### Crystals of space group P3m1: band gap and effective electron mass

For 6 crystals of space group P3m1 I calculated the band gap and effective electron mass with PBE+D4, using CP2K, and collected the results below. These runs start from structures that PBE had already relaxed. Mean atomic mass comes from the formula alone, not from the calculations.

| crystal | band gap (eV) | mean atomic mass (u) | electron mass (mₑ) |
|---|---|---|---|
| NaLiS2 | 0.959 | 23.5 | 0.42 |
| Al3AsP2 | 1.663 | 36.3 | 0.35 |
| Al2InP3 | 1.389 | 43.6 | 0.36 |
| GaAlAs2 | 0.722 | 61.6 | 0.05 |
| MgCd5Se3S3 | 0.813 | 76.6 | 0.11 |
| Al2InSb3 | 0.489 | 89.0 | 0.04 |

The effective electron mass runs from 0.04 mₑ for Al2InSb3 up to 0.42 mₑ for NaLiS2. As a rule, though with exceptions, the mean atomic mass is lower where the effective electron mass is larger. This does not hold for Al2InP3 and Al3AsP2, though: the effective electron mass of Al2InP3 is larger (0.36 mₑ compared with 0.35 mₑ), yet its mean atomic mass is higher than that of Al3AsP2 (43.6 u compared with 36.3 u).